GPAW 26.7.0 calculations with revPBE gave the volume per atom and minimum direct gap of the 11 crystals of space group R-3m in the table. Mean atomic masses come from the chemical formulas, not from the calculations.

\begin{tabular}{lrrr}
\hline
crystal & mean atomic mass (u) & volume per atom (Å³) & minimum direct gap (eV) \\
\hline
YAlN2 & 35.98 & 11.729 & 2.23 \\
InAlN2 & 42.45 & 10.863 & 1.99 \\
ScAuF4 & 52.99 & 14.612 & 0.91 \\
InCuO2 & 52.59 & 14.547 & 0.59 \\
NaCoO2 & 28.48 & 9.949 & 0.99 \\
GaInN2 & 53.14 & 11.520 & 0.54 \\
ScAlN2 & 24.99 & 10.133 & 2.64 \\
MgZnO2 & 30.42 & 10.107 & 2.65 \\
ScInN2 & 46.95 & 12.381 & 2.29 \\
ScCuF4 & 30.75 & 12.787 & 0.81 \\
Pb2TeSe & 155.24 & 33.334 & 0.70 \\
\hline
\end{tabular}

Of all entries, Pb2TeSe reaches the largest volume per atom, 33.334 Å³, while NaCoO2 has the smallest volume per atom, 9.949 Å³. A larger volume per atom generally goes with a higher mean atomic mass here, though not in every case. Not every pair fits. Although the volume per atom of ScCuF4 is larger than that of GaInN2 (12.787 Å³, 11.520 Å³), its mean atomic mass, 30.75 u, is lower than the 53.14 u of GaInN2.